Each row of the table is one of 13 crystals of three elements. The columns give the Poisson's ratio and minimum optical phonon frequency from PET-OMAD-S calculations. UPET was used for all of them.

```
crystal           Poisson's ratio  min. optical phonon at Γ (cm⁻¹)
VMo3N4 (P-6m2)               0.29                            111.8
Si4SnC5 (R3m)                0.20                             98.1
Al2CdPt (P-3m1)              0.33                             47.0
ScCuS2 (P3m1)                0.31                            111.8
YAlN2 (R3m)                  0.36                            143.2
Ta5NbRu6 (C2/m)              0.36                             59.6
Ti3Mo3Si4 (Amm2)             0.25                            121.7
Ti2CuRu (P4/mmm)             0.32                            136.7
AlAgAu (R3m)                 0.40                             64.3
CaSnBi2 (P4/mmm)             0.36                             55.4
Nb5Al2C3 (R-3m)              0.24                             71.0
Al3InP4 (R3m)                0.29                             52.5
CuAgAu (I4mm)                0.37                             86.8
```

In this table, knowing the Poisson's ratio of a crystal tells us little about its minimum optical phonon frequency. YAlN2 has the highest minimum optical phonon frequency here, 143.2 cm⁻¹. Al2CdPt has the lowest, 47.0 cm⁻¹.